The table lists change in volume per atom and distance to the site's neighbours for 12 point defects in crystals that contain gallium. All values were calculated with PBE in the unnamed code.

| crystal | crystal structure | defect | change in volume (%) | mean distance to neighbours (Å) |
|---|---|---|---|---|
| LiGaTe2 | R3m | 25% Hg | 4.3 | 2.887 |
| Al3Ga2 | C2/m | Zn-doped, cell of 40 atoms | −0.4 | 2.881 |
| GaAs | zinc blende | Te-doped, cell of 32 atoms | 2.9 | 2.734 |
| Ga5In3Sb8 | Pm | Au-doped, cell of 32 atoms | −0.1 | 2.722 |
| Ga2In2As3P | R3m | Hg-doped, cell of 32 atoms | −0.3 | 2.608 |
| AlGa5P6 | P3m1 | Cd-doped, cell of 48 atoms | 0.8 | 2.518 |
| AlGa4In3P8 | Pm | Ru-doped, cell of 32 atoms | −0.7 | 2.292 |
| Sc3GaN4 | R-3m | C-doped, cell of 32 atoms | 0.8 | 2.206 |
| GaAlN2 | P3m1 | Sn-doped, cell of 32 atoms | 3.7 | 2.126 |
| GaInAg2O4 | P-6m2 | 4.17% N | 0.1 | 2.035 |
| MgGa2O4 | Imma | Zn-doped, cell of 56 atoms | 0.6 | 1.988 |
| GaInCu2O4 | P-6m2 | F-doped, cell of 48 atoms | 1.2 | 1.902 |

For the distance to the site's neighbours, F-doped GaInCu2O4 marks the low end of the table and LiGaTe2 with 25% Hg the high end. In these data, the change in volume per atom does not follow the distance to the site's neighbours in any clear way. Averaged over the 3 crystals that contain oxygen, the distance to the site's neighbours is 1.975 Å. The remaining crystals give 2.553 Å. LiGaTe2 with 25% Hg and Zn-doped Al3Ga2 have nearly the same distance to the site's neighbours, 2.887 Å and 2.881 Å. Their change in volume per atom differs clearly: 4.3 % against −0.4 %.